## Calculated maximum shift of a host atom and defect formation energy, point defects in crystals that contain bromine

Below are maximum shift of a host atom and defect formation energy for 10 point defects in crystals that contain bromine. All numbers come from our own PBE calculations in Quantum ESPRESSO.

| crystal | crystal structure | defect | max. shift of a host atom (Å) | defect formation energy (eV) |
|---|---|---|---|---|
| Cs2LiInBr6 | Fm-3m | In interstitial, cell of 31 atoms | 2.8 | 0.9 |
| K3BrCl2 | P-6m2 | Br interstitial, cell of 25 atoms | 2.8 | 1.0 |
| Au2BrCl | I4_1md | Au-on-Cl antisite, −2.4% biaxial strain in the (001) plane, cell of 32 atoms | 1.1 | 1.7 |
| Cs4I3Br | Im-3m | O interstitial, cell of 33 atoms | 0.6 | 0.4 |
| Cs3Sb2Br9 | P-3m1 | Cs vacancy (site 2 of 2), cell of 27 atoms | 0.2 | 4.1 |
| NaBr | rock salt | Na vacancy, cell of 31 atoms | 0.1 | 4.3 |
| AgBr | rock salt | Ag vacancy, cell of 31 atoms | 0.1 | 0.3 |
| PbSbBrO2 | I4mm | Br vacancy, cell of 24 atoms | 0.1 | 2.4 |
| RbKIBr | P4/mmm | Rb-on-K antisite, cell of 32 atoms | 0.1 | 0.0 |
| CsBr | I4/mmm | H interstitial, −1.5% biaxial strain in the (001) plane, cell of 33 atoms | 0.0 | 2.2 |

The defect formation energy is highest for the Na vacancy in NaBr (4.3 eV) and lowest for the Rb-on-K antisite in RbKIBr (0.0 eV). In this table the maximum shift of a host atom and the defect formation energy show no clear relation.

The defects are neutral, and their energies refer to atoms exchanged with the pure elements.